Computed electron affinity and band gap of films with (10-10) faces

For 7 films with (10-10) faces, electron affinity and band gap were calculated with PBE+D3(BJ) in VASP 6.6.1. The table sums up what came out. All structures used here come from an earlier relaxation with PBE.

\begin{tabular}{lrrrr}
\hline
crystal & crystal structure & film & electron affinity (eV) & band gap (eV) \\
\hline
CdS(10-10) & wurtzite & 7.3 Å & 4.346 & 1.6 \\
ZnO(10-10) & wurtzite & 8.5 Å & 4.785 & 1.0 \\
GaP(10-10) & wurtzite & 10.1 Å & 3.790 & 1.5 \\
SiC(10-10) & wurtzite & 5.4 Å, H-capped & 1.621 & 3.4 \\
AlAs(10-10) & wurtzite & 14.0 Å & 3.831 & 1.5 \\
AlN(10-10) & wurtzite & 10.8 Å & 3.010 & 2.6 \\
GaN(10-10) & wurtzite & 8.4 Å & 4.176 & 1.5 \\
\hline
\end{tabular}

The largest band gap in the table belongs to SiC(10-10), at 3.4 eV, and the smallest to ZnO(10-10), at 1.0 eV. In most cases a larger band gap goes along with a smaller electron affinity. CdS(10-10) goes against this: its band gap is larger than that of GaP(10-10) (1.6 eV against 1.5 eV), yet its electron affinity is larger (4.346 eV against 3.790 eV).